The table below lists the lattice parameter a and minimum direct gap of 8 crystals of space group P-4m2, calculated at the PBE+D3(BJ) level with Quantum ESPRESSO.

| crystal | a (Å) | minimum direct gap (eV) |
|---|---|---|
| Mg2SeS | 4.08 | 2.893 |
| LiCuBr2 | 4.13 | 1.809 |
| Bi2SBr2O | 4.24 | 1.609 |
| CdHgI2Br2 | 4.32 | 1.195 |
| Ga2AsP | 3.93 | 1.068 |
| ZnCdTe2 | 4.44 | 0.887 |
| CuAgCl2 | 4.48 | 0.831 |
| NaLiHgTe2 | 4.72 | 0.394 |

Crystals whose lattice parameter a is larger mostly show a smaller minimum direct gap. Compare LiCuBr2 with Ga2AsP: lattice parameter a 4.13 Å against 3.93 Å, minimum direct gap 1.809 eV against 1.068 eV. Here the larger lattice parameter a comes with a larger minimum direct gap, contrary to the tendency. The largest minimum direct gap belongs to Mg2SeS (2.893 eV) and the smallest to NaLiHgTe2 (0.394 eV).